### Computed volume per atom and minimum direct gap across crystals of space group P3m1 that contain sulfur

Each of the 12 crystals of space group P3m1 that contain sulfur in the table was calculated with PBE+D3(BJ) in GPAW, and the rows give the resulting volume per atom and minimum direct gap.

| crystal | volume per atom (Å³) | minimum direct gap (eV) |
|---|---|---|
| TiSn3Se4S4 | 23.1 | 0.3 |
| TiSnS4 | 20.6 | 0.6 |
| Mo4Te2Se3S3 | 19.7 | 0.6 |
| SnPbS4 | 23.0 | 0.7 |
| ZrHf2Se5S | 23.8 | 0.9 |
| Mo4TeSeS6 | 18.3 | 0.9 |
| MgCd2SeS2 | 25.1 | 1.1 |
| ZrHf2Se2S4 | 22.5 | 1.2 |
| Mo4SeS7 | 17.5 | 1.2 |
| Mo2SeS3 | 17.8 | 1.3 |
| Zn3SeS2 | 20.5 | 1.6 |
| Al4Se3S | 23.7 | 2.2 |

In the volume per atom column, the top value is found for MgCd2SeS2 and the bottom value for Mo4SeS7, 25.1 Å³ and 17.5 Å³ respectively. The minimum direct gap and the volume per atom show no clear relation in this table.